For 16 point defects in crystals that contain antimony, I calculated defect formation energy, density of states near the Fermi level and outward shift of the neighbours with PBEsol in VASP, and the table collects them.

\begin{tabular}{lrrrrr}
\hline
crystal & crystal structure & defect & defect formation energy (eV) & DOS within 0.4 eV of the Fermi level (states/eV per atom) & mean outward shift of neighbours (Å) \\
\hline
GaInBiSb & R3m & In vacancy, cell of 27 atoms & 0.8 & 0.307 & -0.531 \\
AlGa2Sb2P & P3m1 & Al vacancy, cell of 23 atoms & 1.8 & 0.316 & -0.371 \\
Ga3Sb2P & P3m1 & Sb vacancy (site 2 of 2), cell of 23 atoms & 2.3 & 0.169 & -0.309 \\
GaIn2SbAs2 & P3m1 & As-on-Sb antisite, cell of 24 atoms & -0.4 & 0.070 & -0.122 \\
PtSb2 & Pa-3 & Pt vacancy, cell of 23 atoms & 3.3 & 0.364 & -0.119 \\
SrCu2Sb2 & P4/nmm & Cu-on-Sb antisite (4-fold site), cell of 30 atoms & 0.7 & 0.280 & -0.048 \\
Hf2GaSb3 & P-4m2 & Hf vacancy, cell of 23 atoms & 3.2 & 0.483 & -0.042 \\
LaPd2Sb2 & P4/nmm & Sb vacancy (4-fold site), cell of 29 atoms & 1.4 & 0.446 & -0.040 \\
SrCd2Sb2 & P-3m1 & Cd-on-Sb antisite, cell of 30 atoms & 1.9 & 0.208 & -0.035 \\
GeSb2Te4 & R-3m & Te vacancy (next to 3 Ge and 3 Te), cell of 27 atoms & 1.0 & 0.522 & -0.002 \\
Ba2BiSb2 & Immm & Ba vacancy, cell of 24 atoms & 3.3 & 0.463 & 0.005 \\
MgAgSb & I-4m2 & Ag-on-Mg antisite, +1.2\% biaxial strain in the (001) plane, cell of 24 atoms & 1.0 & 0.193 & 0.006 \\
Ti3Sb & Pm-3n & Ti vacancy, cell of 31 atoms & 1.5 & 1.402 & 0.007 \\
MgCuSb & I-4m2 & Sb vacancy, −1.5\% biaxial strain in the (001) plane, cell of 23 atoms & 2.6 & 0.173 & 0.102 \\
SrCd2SbP & P3m1 & Sb-on-Cd antisite (4-fold site), cell of 30 atoms & 1.8 & 0.139 & 0.164 \\
NiSbSe4 & P2/m & Sb-on-Ni antisite, cell of 24 atoms & 0.8 & 0.491 & 0.302 \\
\hline
\end{tabular}

Of all entries, the Sb-on-Ni antisite in NiSbSe4 shows the largest outward shift of the neighbours, 0.302 Å, and the In vacancy in GaInBiSb the smallest, −0.531 Å. Comparing density of states near the Fermi level with outward shift of the neighbours across the table, I don't see a clear pattern.

The Hf vacancy in Hf2GaSb3 and the Sb-on-Ni antisite in NiSbSe4 have nearly the same density of states near the Fermi level (0.483 states/eV per atom and 0.491 states/eV per atom), yet their outward shift of the neighbours differs clearly, −0.042 Å against 0.302 Å. Splitting the table, the 5 crystals that contain gallium average −0.275 Å in outward shift of the neighbours, and the others 0.031 Å.

All defects here are neutral, with energies given for atoms exchanged with the pure elements.